**Basal-plane Drude plasma energy and Fermi velocity of crystals that contain tungsten**

Values of basal-plane Drude plasma energy and Fermi velocity for 16 crystals that contain tungsten follow. They were calculated with r2SCAN in the unnamed code.

| crystal | structure | basal-plane Drude plasma energy (eV) | mean Fermi velocity (×10⁵ m/s) |
|---|---|---|---|
| WMoGeC | P3m1 | 3.40 | 4.733 |
| NbWSiC | P3m1 | 3.74 | 3.019 |
| Ti2InW | P4/mmm | 3.87 | 3.603 |
| TiCuIrW | P4mm | 3.90 | 2.698 |
| TiAgRuW | P4mm | 4.13 | 3.646 |
| VWPC | R3m | 4.45 | 3.664 |
| VWC2 | P-4m2 | 4.87 | 3.821 |
| Ti2CuW | P4/mmm | 4.90 | 3.417 |
| VWCS | R3m | 5.18 | 3.636 |
| AlRhRuW | P4mm | 6.22 | 5.357 |
| WSiC | I4mm | 6.67 | 5.019 |
| Pt2WMo | P4/mmm | 6.69 | 4.346 |
| V2W | I4/mmm | 7.44 | 4.257 |
| NbWMo2 | P4/mmm | 7.57 | 7.533 |
| IrW | P4/mmm | 7.65 | 8.431 |
| WMo3 | P4/mmm | 7.66 | 4.942 |

Fermi velocity and basal-plane Drude plasma energy tend to rise together. Compared with Ti2CuW, WMoGeC has the higher Fermi velocity (4.733 ×10⁵ m/s against 3.417 ×10⁵ m/s), yet its basal-plane Drude plasma energy of 3.40 eV is lower than the 4.90 eV of Ti2CuW. Averaged over the 4 crystals that contain titanium, the Fermi velocity is 3.341 ×10⁵ m/s. Over the others it is 4.896 ×10⁵ m/s.